A table of formation energy, mean nearest-neighbour distance and density for crystals of space group P-1

To get a feel for how such data can be read, we start from a table of 10 crystals of space group P-1. Their formation energy, mean nearest-neighbour distance and density were calculated with r2SCAN in the unnamed plane-wave code. The mean atomic mass is listed only for comparison, since it can be found from the formula without any calculation.

| crystal | formation energy (eV/atom) | mean nearest-neighbour distance (Å) | density (g/cm³) | mean atomic mass (u) |
|---|---|---|---|---|
| SiGe2SnO8 | −2.030 | 1.84 | 6.1 | 35.00 |
| NbAsO4 | −2.196 | 1.81 | 4.7 | 38.64 |
| Al3GaAs2P2 | −0.360 | 2.37 | 3.4 | 45.31 |
| MgSn3O4 | −1.640 | 2.09 | 5.2 | 55.55 |
| Sr3Cu2PbO6 | −1.972 | 2.14 | 6.6 | 57.76 |
| ZnSn3O4 | −1.322 | 2.09 | 5.7 | 60.69 |
| ZrHfSi4 | −0.613 | 2.56 | 6.4 | 63.68 |
| Ta2NbWO8 | −2.586 | 1.99 | 9.2 | 63.89 |
| Al2AgAu | −0.213 | 2.62 | 8.8 | 89.70 |
| PdPt3Si4 | −0.656 | 2.42 | 11.1 | 100.50 |

If we sort the table by formation energy, Al2AgAu comes out on top with −0.213 eV/atom, and Ta2NbWO8 sits at the bottom with −2.586 eV/atom. As a rule of thumb for this table, a higher formation energy mostly comes with a larger mean nearest-neighbour distance, even if not every pair of crystals follows it.

The comparison of ZnSn3O4 with Sr3Cu2PbO6 goes against the trend. Although ZnSn3O4 has the higher formation energy of the two, −1.322 eV/atom rather than −1.972 eV/atom, its mean nearest-neighbour distance is smaller: 2.09 Å against 2.14 Å. The mean formation energy is −1.958 eV/atom for the 6 crystals that contain oxygen and −0.461 eV/atom for the crystals that remain.